### Maximum atomic spin moment and maximum gap near the Fermi level of point defects in crystals that contain sulfur

The table below holds calculated values of maximum atomic spin moment and maximum gap near the Fermi level for 8 point defects in crystals that contain sulfur. All of them come from r2SCAN+D4 runs in the unnamed plane-wave code. All structures were relaxed with r2SCAN before these calculations.

| crystal | crystal structure | defect | max. spin moment of an atom (μB) | max. gap near the Fermi level (eV) |
|---|---|---|---|---|
| GaInS2 | – | In vacancy, sheet, cell of 35 atoms | 0.22 | 1.774 |
| Li3PS4 | I-42m | P-on-S antisite, cell of 32 atoms | 0.28 | 1.613 |
| Ga2S3 | P6_1 | As-doped, cell of 30 atoms | 0.35 | 1.373 |
| Li2In2SeS3 | C2 | 16.7% P | 0.45 | 1.026 |
| AgGaS2 | I-42d | As-doped, cell of 32 atoms | 0.23 | 0.938 |
| CuBS2 | I-42d | Br-doped, cell of 32 atoms | 0.19 | 0.860 |
| Ga2Ag2Te3S | C2 | P-doped, cell of 32 atoms | 0.27 | 0.740 |
| Mg2InAgS4 | I-42m | 5% Bi | 0.31 | 0.731 |

Of all entries, the In vacancy in GaInS2 reaches the largest maximum gap near the Fermi level (1.774 eV), while Mg2InAgS4 with 5% Bi stays at the smallest (0.731 eV). The maximum gap near the Fermi level and the maximum atomic spin moment show no clear relation in this table.